## Table of formation energy, volume per atom, density and density of states near the Fermi level, crystals of space group R-3m

Calculated formation energy, volume per atom, density and density of states near the Fermi level for 10 crystals of space group R-3m follow. Method: LDA, program: VASP.

| crystal | formation energy (eV/atom) | volume per atom (Å³) | density (g/cm³) | DOS within 0.2 eV of the Fermi level (states/eV per atom) |
|---|---|---|---|---|
| Cd4Te3Se | -0.289 | 25.101 | 7.54 | 0.38 |
| MgHfSb2 | -0.358 | 24.193 | 7.66 | 0.33 |
| SrHfP2 | -1.271 | 21.358 | 6.38 | 0.16 |
| MgHfP2 | -0.946 | 17.829 | 6.16 | 0.18 |
| ZnHgS2 | -0.353 | 17.625 | 7.78 | 0.32 |
| Ru6SiGe | 0.086 | 13.295 | 11.04 | 1.13 |
| NiPd | 0.086 | 12.356 | 11.09 | 1.63 |
| Mo2N | -0.539 | 11.606 | 9.82 | 0.56 |
| NiCu | -0.002 | 10.419 | 9.74 | 0.80 |
| LaNdH6 | -0.724 | 9.622 | 6.24 | 0.77 |

The highest density in the table belongs to NiPd (11.09 g/cm³), the lowest to MgHfP2 (6.16 g/cm³). Density and formation energy tend to rise together: where density is higher, formation energy is usually higher. Mo2N and Cd4Te3Se go against this tendency. Mo2N has the higher density (9.82 g/cm³ against 7.54 g/cm³), yet its formation energy is lower: -0.539 eV/atom against -0.289 eV/atom. The 3 crystals that contain hafnium have a mean density of 6.73 g/cm³. The others average 9.04 g/cm³.